# Calculation record: minimum direct gaps of crystals that contain indium

Listed below are 9 crystals that contain indium with their minimum direct gaps, calculated in VASP 6.6.1 at the G0W0@PBEsol level. The geometries had been relaxed with r2SCAN before the present calculations. The mean atomic mass requires no calculation. It is fixed by the formula.

| crystal | structure | minimum direct gap (eV) | mean atomic mass (u) |
|---|---|---|---|
| Al2In3P5 | R3m | 1.818 | 55 |
| AlInAs2 | P3m1 | 1.194 | 73 |
| AlInBP3 | Cm | 1.406 | 41 |
| Sc2AlIn3N6 | C2/m | 3.105 | 45 |
| AlInBAs3 | Cm | 1.097 | 63 |
| InCdS2Cl | P2/m | 1.542 | 65 |
| Al5InN6 | P4/mmm | 4.928 | 28 |
| ScGaIn2N4 | Cm | 2.165 | 50 |
| Al2InAs2P | I-4m2 | 1.902 | 58 |

The minimum direct gap and the mean atomic mass tend to move in opposite directions: where the minimum direct gap is larger, the mean atomic mass is mostly lower. The tendency does not hold for Al2InAs2P compared with AlInBP3. Although the minimum direct gap of Al2InAs2P is larger, at 1.902 eV against 1.406 eV, its mean atomic mass of 58 u is higher than the 41 u of AlInBP3.